## Effective electron mass and effective hole mass of crystals that contain arsenic

The following 7 crystals that contain arsenic were calculated with RPBE in SIESTA 5.4.2, and the table reports their effective electron mass and effective hole mass. The mean atomic mass given in the table is derived from the composition alone.

\begin{tabular}{lrrr}
\hline
crystal & mean atomic mass (u) & electron mass (mₑ) & hole mass (mₑ) \\
\hline
Al5As3P2 (R3m) & 42.2 & 0.345 & 0.27 \\
Al8As5P3 (R3m) & 42.7 & 0.361 & 0.34 \\
AlInAs2 (R3m) & 72.9 & 0.030 & 0.07 \\
Al3SbAs2 (P3m1) & 58.8 & 0.091 & 0.22 \\
Al3Sb2As (Imm2) & 66.6 & 0.093 & 0.17 \\
KAsO2 (R-3m) & 36.5 & 0.357 & 2.23 \\
Na3Li3As2 (P3m1) & 30.0 & 0.099 & 0.28 \\
\hline
\end{tabular}

The effective electron masses and effective hole masses broadly follow each other: where the effective electron mass is larger, the effective hole mass is mostly larger too. The trend does not hold for Al5As3P2 and Na3Li3As2. Although the effective electron mass of Al5As3P2 is larger (0.345 mₑ compared with 0.099 mₑ), its effective hole mass of 0.27 mₑ is smaller than the 0.28 mₑ of Na3Li3As2. The effective hole masses range from 0.07 mₑ for AlInAs2 to 2.23 mₑ for KAsO2.